We calculate the gap between filled and empty levels and defect formation energy of 9 point defects in crystals that contain tellurium with rev-vdW-DF2, using Quantum ESPRESSO, and collect the results in the table below.

| crystal | crystal structure | defect | gap between filled and empty levels (eV) | defect formation energy (eV) |
|---|---|---|---|---|
| WMoTe4 | P-6m2 | Mo-on-W antisite, cell of 24 atoms | 0.698 | -0.6 |
| GeBi2Sb2Te7 | P3m1 | Te vacancy (site 5 of 7), cell of 35 atoms | 0.255 | 1.9 |
| WTe2 | P6_3/mmc | Te vacancy, cell of 23 atoms | 0.239 | 2.7 |
| SnBiSbTe4 | R3m | Te vacancy (next to 3 Sb), cell of 27 atoms | 0.229 | 1.7 |
| Ge2TeSe | R3m | Te vacancy, cell of 27 atoms | 0.125 | 2.5 |
| ScGe2SbTe5 | P3m1 | Sc vacancy, cell of 35 atoms | 0.000 | 4.4 |
| Sc2SnTe4 | R-3m | Sn vacancy, cell of 27 atoms | 0.000 | 0.6 |
| MoTe2 | P6_3/mmc | H interstitial, cell of 25 atoms | 0.000 | 0.6 |
| Ge2SbAsTe5 | P3m1 | Te vacancy (next to 3 Sb), cell of 35 atoms | 0.000 | 1.4 |

In this table, defect formation energy and gap between filled and empty levels show no clear relation.

All defects here carry no charge. We take their energies for atoms exchanged with the pure elements.